For 11 crystals of space group F-43m, the table reports the density, Fermi velocity, minimum optical phonon frequency and lattice parameter a. These are calculated values: GPAW was used with r2SCAN throughout.

| crystal | density (g/cm³) | mean Fermi velocity (×10⁵ m/s) | min. optical phonon at Γ (cm⁻¹) | a (Å) |
|---|---|---|---|---|
| Li2InCd | 5.291 | 11.347 | 121.19 | 6.71 |
| Li2TlCd | 7.033 | 11.278 | 106.48 | 6.78 |
| ZnCd2Ge | 7.614 | 10.472 | 32.35 | 6.81 |
| Li2MgCd | 3.245 | 10.029 | 158.32 | 6.75 |
| LiInPtSn | 9.976 | 9.204 | 89.60 | 6.62 |
| Li2AlPd | 4.353 | 9.022 | 198.68 | 6.08 |
| LiMgAgSn | 5.722 | 8.950 | 113.49 | 6.69 |
| Li2AlRh | 4.476 | 8.272 | 227.32 | 5.98 |
| Li2GaRh | 5.864 | 8.201 | 174.63 | 5.96 |
| Fe2CoGe | 8.693 | 3.685 | 218.19 | 5.71 |
| Sc2CuSn | 5.676 | 1.688 | 50.19 | 6.83 |

Li2AlRh has the highest minimum optical phonon frequency in this set, 227.32 cm⁻¹, while ZnCd2Ge has the lowest, 32.35 cm⁻¹. Crystals with a higher minimum optical phonon frequency mostly have a smaller lattice parameter a, though not in every case.

Li2MgCd and LiInPtSn go against this tendency. The minimum optical phonon frequency of Li2MgCd (158.32 cm⁻¹) is higher than that of LiInPtSn (89.60 cm⁻¹), yet its lattice parameter a (6.75 Å) is larger than the lattice parameter a of LiInPtSn (6.62 Å). If the table is split into the 3 crystals that contain tin and the rest, the mean minimum optical phonon frequency is 84.43 cm⁻¹ for the first group and 154.65 cm⁻¹ for the second.